### Net spin moment per atom, degree of spin polarisation near the Fermi level and density of states near the Fermi level of crystals that contain iron

Table 1 gives calculated values of net spin moment per atom, degree of spin polarisation near the Fermi level and density of states near the Fermi level for 10 crystals that contain iron. The calculations used LDA and were run in CP2K 2026.2. Before these calculations, all structures had been relaxed with PBE.

```
crystal             net moment per atom (μB)  degree of spin polarisation (%)  DOS within 0.2 eV of the Fermi level (states/eV per atom)
Fe3Ni (Cu3Au type)                     2.136                            70.88                                                        1.1
Fe2CoNi (P4/mmm)                       2.038                            72.39                                                        1.2
Fe4N (P-43m)                           1.808                            51.22                                                        1.1
Fe3Ge (Cu3Au type)                     1.683                            31.25                                                        0.8
AlFe2Co3 (P4/mmm)                      1.636                            10.12                                                        0.4
Mn2FeSn (Ama2)                         1.589                             5.98                                                        1.1
Fe3CoB2 (Fmm2)                         1.147                            27.26                                                        0.8
Y2MnFeO6 (Fm-3m)                       0.700                            97.12                                                        0.2
Fe2SiGe (P2_1)                         0.514                            74.48                                                        0.8
YFe2B2 (I4/mmm)                        0.264                            45.87                                                        0.7
```

The density of states near the Fermi level ranges from 0.2 states/eV per atom for Y2MnFeO6 to 1.2 states/eV per atom for Fe2CoNi. Crystals with a larger net spin moment per atom tend to have a higher density of states near the Fermi level. A counterexample is found in AlFe2Co3 and Fe2SiGe. With 1.636 μB against 0.514 μB, AlFe2Co3 has the larger net spin moment per atom. With 0.4 states/eV per atom against 0.8 states/eV per atom, its density of states near the Fermi level is still lower than that of Fe2SiGe.